The table below lists the surface energy, minimum direct gap and ionisation energy of 8 films with (110) faces, as calculated with r2SCAN+D3(BJ)-ATM in the unnamed plane-wave code.

| crystal | crystal structure | film | surface energy (J/m²) | minimum direct gap (eV) | ionisation energy (eV) |
|---|---|---|---|---|---|
| InAgSe2(110) | I-42d | 12.9 Å | 0.442 | 1.19 | 5.830 |
| SnO2(110) | Pbcn | 7.3 Å | 1.574 | 2.06 | 7.593 |
| CuBSe2(110) | I-42d | 3.7 Å | 0.343 | 2.27 | 5.825 |
| HfSiO4(110) | I4_1/amd | 7.0 Å | 1.654 | 4.88 | 8.180 |
| Ca2Ge3O8(110) | C2/m | 5.1 Å | 1.024 | 3.86 | 7.247 |
| GeO2(110) | rutile | 12.5 Å | 1.315 | 2.32 | 8.268 |
| K2O(110) | antifluorite | 9.0 Å | 0.475 | 1.47 | 2.473 |
| Cs2PtBr6(110) | Fm-3m | 11.3 Å | 0.192 | 1.55 | 6.583 |

The ionisation energies range from 2.473 eV for K2O(110) to 8.268 eV for GeO2(110). When the crystals are compared in pairs, the one with the higher ionisation energy usually also has the higher surface energy. This does not hold for Cs2PtBr6(110) compared with K2O(110). With a higher ionisation energy, 6.583 eV versus 2.473 eV, Cs2PtBr6(110) nonetheless has a lower surface energy, 0.192 J/m² versus 0.475 J/m².